Crystals of two elements: minimum direct gaps

We calculate the minimum direct gaps of 12 crystals of two elements with PBEsol, running FLEUR MaX-R8.1, and collect the results in this table. A prior relaxation with r2SCAN provides the crystal structures for these calculations. Unlike the other columns, the mean atomic mass follows from the formula rather than from the calculations.

```
crystal  structure  minimum direct gap (eV)  mean atomic mass (u)
Si3Ge         Cmcm                      0.4                 39.22
SiGe      wurtzite                      0.4                 50.36
Al2O3          R3m                      4.2                 20.39
SiGe2         P3m1                      0.7                 57.78
CaCl2       rutile                      5.2                 36.99
HfO2        P2_1/c                      4.1                 70.16
La2O3         R-3c                      3.9                 65.16
GeC         P6_3mc                      3.1                 42.32
InSe          Pnnm                      1.2                 96.90
InS           Pnnm                      1.7                 73.44
Cu2S      P4_32_12                      0.8                 53.05
CaH2          Pnma                      3.6                 14.03
```

Averaged over the 3 crystals that contain silicon, the minimum direct gap comes to 0.5 eV. The other crystals give a mean of 3.1 eV. Knowing the mean atomic mass of a crystal here tells little about its minimum direct gap.